# Calculated surface energy and work function for films with (110) faces

Listed below are 12 films with (110) faces. Their surface energy and work function were calculated in SIESTA with PBE.

<table>
<tr><th>crystal</th><th>crystal structure</th><th>film</th><th>surface energy (J/m²)</th><th>work function (eV)</th></tr>
<tr><td>TiN(110)</td><td>rock salt</td><td>4.5 Å</td><td>2.925</td><td>3.0</td></tr>
<tr><td>Ta2W(110)</td><td>P4/mmm</td><td>4.6 Å</td><td>2.869</td><td>4.2</td></tr>
<tr><td>ZrN(110)</td><td>rock salt</td><td>13.0 Å</td><td>2.740</td><td>2.3</td></tr>
<tr><td>FeRu(110)</td><td>CsCl type</td><td>10.5 Å</td><td>2.463</td><td>4.6</td></tr>
<tr><td>W2Si3Ge(110)</td><td>P4mm</td><td>9.2 Å</td><td>2.116</td><td>4.3</td></tr>
<tr><td>WP(110)</td><td>I4_1md</td><td>6.8 Å</td><td>1.892</td><td>4.2</td></tr>
<tr><td>MnAl2Ni(110)</td><td>P4/mmm</td><td>4.0 Å</td><td>1.862</td><td>4.3</td></tr>
<tr><td>NiAu(110)</td><td>P4/mmm</td><td>4.2 Å</td><td>1.596</td><td>4.9</td></tr>
<tr><td>HfTiCN(110)</td><td>P4/mmm</td><td>4.5 Å</td><td>1.586</td><td>2.6</td></tr>
<tr><td>Al2NiCu(110)</td><td>P4/mmm</td><td>4.1 Å</td><td>1.483</td><td>4.5</td></tr>
<tr><td>Al2Cu(110)</td><td>antifluorite</td><td>8.2 Å</td><td>1.397</td><td>4.3</td></tr>
<tr><td>MgNiBi(110)</td><td>half-Heusler</td><td>11.1 Å</td><td>0.897</td><td>3.8</td></tr>
</table>

In this table, surface energy does not follow work function in any clear way. Surface energy is highest for TiN(110) (2.925 J/m²) and lowest for MgNiBi(110) (0.897 J/m²).